Films with (11-20) faces and their electron affinity and band gap

VASP 6.6.1 was used with RPBE for all entries. The table holds electron affinity and band gap. It covers 9 films with (11-20) faces. The geometries were not relaxed in this step. They had been relaxed with PBEsol before.

| crystal | crystal structure | film | electron affinity (eV) | band gap (eV) |
|---|---|---|---|---|
| Al2InAsP2(11-20) | P3m1 | 6.0 Å | 4.8 | 0.533 |
| AlGaBi2(11-20) | P3m1 | 6.7 Å | 4.2 | 0.156 |
| Al2AsP(11-20) | R3m | 5.9 Å | 5.0 | 0.346 |
| GaBP2(11-20) | P3m1 | 3.5 Å | 4.2 | 1.307 |
| AlBSbAs(11-20) | R3m | 7.7 Å | 4.3 | 0.597 |
| GaInSb2(11-20) | P3m1 | 8.9 Å | 3.7 | 0.982 |
| LiNbO3(11-20) | R3c | 10.3 Å | 3.7 | 3.132 |
| InN(11-20) | wurtzite | 7.1 Å | 4.6 | 0.576 |
| AlCuO2(11-20) | P6_3/mmc | 7.1 Å | 2.8 | 1.577 |

Compare the electron affinity with the band gap. Crystals with a larger electron affinity mostly have a smaller band gap. This is a tendency, not a rule. An exception is InN(11-20) compared with AlGaBi2(11-20). Its electron affinity is larger: 4.6 eV versus 4.2 eV. Its band gap is larger: 0.576 eV versus 0.156 eV. Group the crystals by whether they contain aluminium. The 5 that do average 0.642 eV in band gap. The others average 1.499 eV.